Calculated electron affinity, ionisation energy and minimum direct gap of films with (010) faces

The table below lists the electron affinity, ionisation energy and minimum direct gap of 9 films with (010) faces, all calculated with PBE+D3 in VASP 6.6.1. Before these calculations, all structures were relaxed with PBEsol.

| crystal | crystal structure | film | electron affinity (eV) | ionisation energy (eV) | minimum direct gap (eV) |
|---|---|---|---|---|---|
| SiO2(010) | Cc | 4.4 Å | 2.9 | 8.310 | 5.413 |
| Zn2NCl(010) | Pna2_1 | 10.9 Å | 4.0 | 6.230 | 2.333 |
| Si2GeN4(010) | P2_1/m | 5.9 Å | 4.6 | 6.193 | 1.617 |
| Ge2SiN4(010) | P2_1/m | 7.6 Å | 4.9 | 5.893 | 0.973 |
| MgGeN2(010) | Pna2_1 | 16.6 Å | 3.2 | 5.465 | 2.288 |
| Al2B3P5(010) | Cm | 6.8 Å | 4.7 | 5.462 | 0.837 |
| Al2B2PN3(010) | Cm | 6.7 Å | 3.2 | 4.920 | 1.763 |
| Ga5SbAs4(010) | Imm2 | 10.2 Å | 4.2 | 4.558 | 0.616 |
| Sr3As4(010) | Fdd2 | 13.3 Å | 2.7 | 3.373 | 0.732 |

There is a general tendency for the ionisation energy to be higher in crystals whose minimum direct gap is larger. MgGeN2(010) and Si2GeN4(010) go against this: MgGeN2(010) has the larger minimum direct gap of the two (2.288 eV against 1.617 eV), yet its ionisation energy is lower (5.465 eV against 6.193 eV). At one end of the range stands SiO2(010), whose minimum direct gap of 5.413 eV is the largest in the table, and at the other end Ga5SbAs4(010), with 0.616 eV.